Each row is one of 6 point defects in crystals that contain palladium. The columns hold change in volume per atom, density of states near the Fermi level and distance to the site's neighbours. The values come from HSEsol calculations run in the unnamed plane-wave code.

| crystal | crystal structure | defect | change in volume (%) | DOS within 0.4 eV of the Fermi level (states/eV per atom) | mean distance to neighbours (Å) |
|---|---|---|---|---|---|
| Pd2Si | P-62m | Li-doped, cell of 27 atoms | -0.626 | 0.14 | 2.50 |
| TaPd3 | I4/mmm | Nb-doped, cell of 36 atoms | 0.013 | 0.28 | 2.76 |
| ScInPdPt | F-43m | Tl-doped, cell of 32 atoms | 0.316 | 0.37 | 2.85 |
| Cu3Pd | Cu3Au type | Au-doped, cell of 32 atoms | 0.531 | 0.21 | 2.62 |
| Pd | fcc | 6.25% Ta | 0.823 | 0.86 | 2.71 |
| Cu2AuPd6Sn3 | Pmmm | 25% Ga | 1.345 | 0.32 | 2.80 |

Crystals with a larger distance to the site's neighbours mostly have a higher density of states near the Fermi level as well. Cu2AuPd6Sn3 with 25% Ga and Pd with 6.25% Ta run against this tendency. The distance to the site's neighbours of Cu2AuPd6Sn3 with 25% Ga is larger, at 2.80 Å against 2.71 Å. Yet its density of states near the Fermi level is lower, at 0.32 states/eV per atom against 0.86 states/eV per atom. The density of states near the Fermi level ranges from 0.14 states/eV per atom for Li-doped Pd2Si to 0.86 states/eV per atom for Pd with 6.25% Ta.